### Films with (110) faces that contain oxygen: computed electron affinity, ionisation energy and minimum direct gap

I calculated the electron affinity, ionisation energy and minimum direct gap of 6 films with (110) faces that contain oxygen with HSEsol in VASP. The results are in the table. Before these calculations, the structures were relaxed with PBEsol, a different method.

\begin{tabular}{lrrrrr}
\hline
crystal & crystal structure & film & electron affinity (eV) & ionisation energy (eV) & minimum direct gap (eV) \\
\hline
LaTaO4(110) & C2/m & 7.7 Å & 1.55 & 7.263 & 5.75 \\
MgZn2O3(110) & – & 9 Å, Mg at the surface & 3.11 & 5.440 & 2.33 \\
LaTaN2O(110) & Fmmm & 11.2 Å & 3.28 & 5.388 & 2.12 \\
TiO2(110) & I4\_1/amd & 6.7 Å & 3.89 & 7.571 & 3.68 \\
SiO2(110) & I-42d & 8.8 Å & 4.06 & 9.444 & 5.41 \\
HfTiO4(110) & I4\_1md & 9.4 Å & 4.18 & 8.751 & 4.57 \\
\hline
\end{tabular}

Of the crystals in the table, LaTaO4(110) has the largest minimum direct gap, 5.75 eV, and LaTaN2O(110) the smallest minimum direct gap, 2.12 eV. There is a tendency for the minimum direct gap to be larger in crystals whose ionisation energy is higher. Not every pair follows the tendency. HfTiO4(110) has a higher ionisation energy than LaTaO4(110) (8.751 eV against 7.263 eV), yet its minimum direct gap of 4.57 eV is smaller than the 5.75 eV of LaTaO4(110).